# Computed maximum atomic spin moment and defect formation energy, point defects in crystals that contain gold

The table gives maximum atomic spin moment and defect formation energy for 7 point defects in crystals that contain gold, calculated with PBE in GPAW.

```
crystal	crystal structure	defect	max. spin moment of an atom (μB)	defect formation energy (eV)
MnAuSn	half-Heusler	Mn vacancy, cell of 23 atoms	3.8	0.302
CrAuO2	R-3m	Cr-on-Au antisite, cell of 28 atoms	3.5	-0.778
KAuF4	I4/mcm	F interstitial, cell of 25 atoms	0.4	0.454
NaAuF4	I4/mcm	Au vacancy, cell of 23 atoms	0.3	4.994
CsAuBr3	I4/mmm	Au vacancy (4-fold site), cell of 29 atoms	0.2	1.115
LiAuS	Fddd	S-on-Au antisite, cell of 24 atoms	0.2	1.275
KNa2AuO2	Pnnm	K vacancy, cell of 23 atoms	0.1	2.500
```

A higher defect formation energy tends to go with a smaller maximum atomic spin moment, though not in every case. The Au vacancy in NaAuF4 and the Au vacancy in CsAuBr3 are an exception. The defect formation energy of the Au vacancy in NaAuF4, 4.994 eV, exceeds that of the Au vacancy in CsAuBr3, 1.115 eV, yet the maximum atomic spin moment of the Au vacancy in NaAuF4 is larger: 0.3 μB against 0.2 μB. Of the crystals listed, the Mn vacancy in MnAuSn has the largest maximum atomic spin moment (3.8 μB). The smallest belongs to the K vacancy in KNa2AuO2 (0.1 μB).